For 16 crystals that contain cadmium, the elastic constant C12, transverse speed of sound and density were calculated with PBE in CP2K. The results are listed in the table below. The mean atomic masses are determined by the formulas, not by the calculations.

```
crystal,structure,mean atomic mass (u),C12 (GPa),transverse speed of sound (km/s),density (g/cm³)
CdHg2Te3,P3m1,149.4,26.39,1.36,6.67
ZnCdTe2,R3m,108.2,27.39,1.77,5.44
Cd3Se2S,I-4m2,87.9,28.23,1.76,5.08
CdHg2Te2Se,P3m1,141.3,28.62,1.37,6.71
InCd3,Cu3Au type,113.0,29.19,0.71,7.72
CdPbTeSe,R3m,131.5,31.83,1.59,7.38
ZnCd2Se3,P3m1,87.9,33.89,1.82,5.21
CaCd2As2,P-3m1,82.9,34.49,2.27,5.50
CdSnAs2,I-42d,95.2,37.08,2.04,5.31
CdHg2S3,P3m1,101.6,41.06,1.58,6.28
ZnCd2S3,P3m1,64.4,41.83,2.12,4.42
ScCd,CsCl type,78.7,58.57,2.32,5.86
Sc3CdC,Pm-3m,51.9,66.77,3.39,4.54
ZnCdO2,P3m1,52.4,79.79,2.06,5.92
GaCd2Ni3,P4/mmm,78.4,106.24,2.14,8.96
CdPt3,Cu3Au type,174.4,166.85,1.79,17.50
```

Of the crystals listed, CdPt3 has the highest elastic constant C12, 166.85 GPa, and CdHg2Te3 has the lowest, 26.39 GPa. Sorted by transverse speed of sound, the crystals fall roughly into the same order by elastic constant C12. A higher transverse speed of sound usually comes with a higher elastic constant C12. CaCd2As2 and CdPt3 run against this tendency. Although the transverse speed of sound of CaCd2As2 is higher, 2.27 km/s as against 1.79 km/s, its elastic constant C12 (34.49 GPa) is lower than that of CdPt3 (166.85 GPa).